Calculated maximum gap near the Fermi level and defect formation energy of point defects in crystals that contain selenium

This page gathers maximum gap near the Fermi level and defect formation energy for 10 point defects in crystals that contain selenium. None of these numbers are measured. They come from PBEsol calculations run in VASP.

| crystal | crystal structure | defect | max. gap near the Fermi level (eV) | defect formation energy (eV) |
|---|---|---|---|---|
| Ga5CuSe8 | P-42m | Cu-on-Ga antisite (site 2 of 2), cell of 28 atoms | 0.62 | 1.307 |
| AlGaAg2Se4 | I-4 | Al vacancy, cell of 31 atoms | 0.73 | 3.940 |
| Sn3Se4S2 | – | Sn-on-Se antisite (site 2 of 2), sheet, cell of 27 atoms | 0.43 | 1.095 |
| BiSbTe2Se | – | Te vacancy (next to 2 Bi and 1 Sb), sheet, cell of 19 atoms | 0.47 | 1.335 |
| Be4CdSe2S3 | R3m | Se-on-S antisite (site 1 of 3), cell of 40 atoms | 2.12 | 0.464 |
| Cd2SeS | R3m | Se-on-S antisite, cell of 28 atoms | 0.61 | 0.104 |
| Sb3AsSe3 | R3m | Se-on-Sb antisite, cell of 28 atoms | 0.66 | 0.398 |
| Al2SeS | – | S vacancy, sheet, cell of 35 atoms | 1.22 | 3.644 |
| Sb4Te3Se3 | – | Sb vacancy (site 1 of 4), sheet, cell of 19 atoms | 0.39 | 1.774 |
| Ge2SeS | – | Ge vacancy (5-fold site), sheet, cell of 35 atoms | 0.98 | 0.950 |

Knowing the maximum gap near the Fermi level of one of these crystals tells you little about its defect formation energy.

The defects are neutral, and their energies are for atoms exchanged with the pure elements.